Listed below are the shear modulus and Poisson's ratio of 15 crystals of three elements, as calculated with PET-OMat-S in UPET 0.3.1.

| crystal | structure | shear modulus (GPa) | Poisson's ratio |
|---|---|---|---|
| B4AsP3 | I-42m | 139.61 | 0.13 |
| Ba2ZrTe4 | I4/mmm | 12.67 | 0.34 |
| In2Ni3Au | P6/mmm | 36.26 | 0.35 |
| CoCuAg | P3m1 | 44.39 | 0.35 |
| Sc2GaN3 | Immm | 112.96 | 0.26 |
| RbBiSe2 | R-3m | 18.28 | 0.26 |
| K2PtF4 | Fmmm | 7.68 | 0.41 |
| Mn3Fe2Pt3 | P-4m2 | 70.30 | 0.21 |
| VCo4Mo | C2/m | 89.89 | 0.31 |
| Zr5SnN6 | C2/m | 88.09 | 0.30 |
| TaW3N4 | P-3m1 | 205.74 | 0.26 |
| NbSi3N4 | Pm-3m | 60.16 | 0.34 |
| GePbCl4 | R-3m | 6.80 | 0.42 |
| MnFePd6 | Fm-3m | 60.71 | 0.32 |
| Si14GeC | P-4m2 | 61.57 | 0.22 |

The shear modulus is highest for TaW3N4 (205.74 GPa) and lowest for GePbCl4 (6.80 GPa). In most cases, the shear modulus is lower where the Poisson's ratio is higher.

One deviation is seen for MnFePd6 compared with RbBiSe2: the Poisson's ratio is higher for MnFePd6 (0.32) than for RbBiSe2 (0.26), whereas the shear modulus of MnFePd6 (60.71 GPa) is higher than that of RbBiSe2 (18.28 GPa). The 4 crystals that contain nitrogen have a mean shear modulus of 116.74 GPa, compared with 49.83 GPa for the remaining crystals.